## Calculated values of volume per atom and density, crystals that contain titanium

The table lists the volume per atom and density of 11 crystals that contain titanium, calculated with PET-OMat-S in UPET. The mean atomic mass is not a calculated result but follows directly from the formula.

\begin{tabular}{lrrr}
\hline
crystal & volume per atom (Å³) & mean atomic mass (u) & density (g/cm³) \\
\hline
TiBr2 (fluorite) & 24.80 & 69.22 & 4.635 \\
TiAs (zinc blende) & 23.86 & 61.39 & 4.273 \\
BaTiGa4 (P6/mmm) & 22.19 & 77.35 & 5.787 \\
TiGeO4 (P6\_3) & 22.13 & 30.75 & 2.307 \\
TiTe (WC type) & 21.41 & 87.73 & 6.804 \\
Ti4Al2BiSb (Pmmm) & 18.47 & 72.02 & 6.474 \\
TiW4 (Fmmm) & 16.19 & 156.65 & 16.069 \\
TiAl2CoPt2 (Amm2) & 14.24 & 91.82 & 10.707 \\
BaSrTi2O6 (Pmm2) & 12.94 & 41.67 & 5.348 \\
Hf3TiN4 (Pmm2) & 11.22 & 79.92 & 11.831 \\
HfTiN2 (Pmmn) & 10.76 & 63.59 & 9.815 \\
\hline
\end{tabular}

At 24.80 Å³, the volume per atom of TiBr2 is the largest in the set. The volume per atom of HfTiN2, 10.76 Å³, is the smallest. As a rule, the volume per atom falls as the density rises, although individual crystals deviate. One exception is TiTe compared with BaSrTi2O6. Its density of 6.804 g/cm³ exceeds the 5.348 g/cm³ of BaSrTi2O6, while its volume per atom of 21.41 Å³ is larger than the 12.94 Å³ of BaSrTi2O6. The higher density of TiTe compared with BaSrTi2O6 comes from heavier atoms, not tighter packing. The mean atomic mass is 87.73 u for TiTe and 41.67 u for BaSrTi2O6, while the volume per atom of TiTe is the larger.